For 11 crystals that contain silver I ran r2SCAN calculations in VASP. The table shows the resulting maximum atomic spin moment and band gap on the k-point mesh. The crystal structures come from a prior PBE+U relaxation. A gap below 0.1 eV counts as zero.

| crystal | structure | max. spin moment of an atom (μB) | gap on the k-point mesh (eV) |
|---|---|---|---|
| MnAg2SiO5 | P4/nmm | 3.7 | 0.00 |
| RbCoAgO2 | Cccm | 2.5 | 0.00 |
| NaFe2AgF7 | Imma | 4.2 | 0.13 |
| LiCrAg2O3 | P4_2/mnm | 2.9 | 0.16 |
| Al3Fe2AgO8 | R3m | 4.0 | 0.30 |
| VAg5HgO6 | P-31c | 0.0 | 0.38 |
| NiAg2Ge2O6 | Fdd2 | 1.6 | 0.75 |
| CaVAgF6 | P-31c | 1.9 | 1.08 |
| MnAgF3 | R-3 | 4.6 | 1.15 |
| ZnCrAg2F7 | Imma | 2.9 | 1.99 |
| CrAgPbF6 | P-31c | 2.9 | 2.64 |

The maximum atomic spin moment ranges from 0.0 μB for VAg5HgO6 up to 4.6 μB for MnAgF3. The maximum atomic spin moment tells you little about the band gap on the k-point mesh in this table. I don't see a consistent pattern.